Volume per atom and band gap of crystals that contain gallium

For 13 crystals that contain gallium, the volume per atom and band gap were calculated with HISS+SOC, using the unnamed plane-wave code. The results are given in the following table. Values of the mean atomic mass were taken from the chemical formula and did not come from the calculations.

| crystal | volume per atom (Å³) | mean atomic mass (u) | band gap (eV) |
|---|---|---|---|
| Al3Ga2InN6 (P3m1) | 11.32 | 35 | 3.5 |
| LiGaS2 (I-42d) | 19.71 | 35 | 4.9 |
| Li2Ga2SeS3 (C2) | 20.50 | 41 | 4.5 |
| LiGaSeS (I2_12_12_1) | 21.29 | 47 | 4.2 |
| GaCuS2 (I-42d) | 18.68 | 49 | 2.9 |
| Li2Ga2Se3S (C2) | 22.16 | 53 | 3.9 |
| LiGaSe2 (I-42d) | 23.05 | 59 | 3.6 |
| Ga5As4P (Imm2) | 21.91 | 68 | 2.0 |
| Al5Ga3Sb4As4 (Cm) | 26.18 | 71 | 0.8 |
| Al5GaIn2Sb4As4 (P1) | 27.57 | 76 | 0.8 |
| Al2Ga2GeSb2Te (C2) | 27.57 | 80 | 1.4 |
| Ga4GeSb2Te (I-42m) | 27.28 | 90 | 0.9 |
| GaInTe2 (I4/mcm) | 30.65 | 110 | 0.3 |

Crystals with a higher mean atomic mass generally also had a larger volume per atom. An exception to this tendency was GaCuS2: its mean atomic mass was higher than that of Li2Ga2SeS3 (49 u against 41 u), yet its volume per atom was smaller (18.68 Å³ against 20.50 Å³).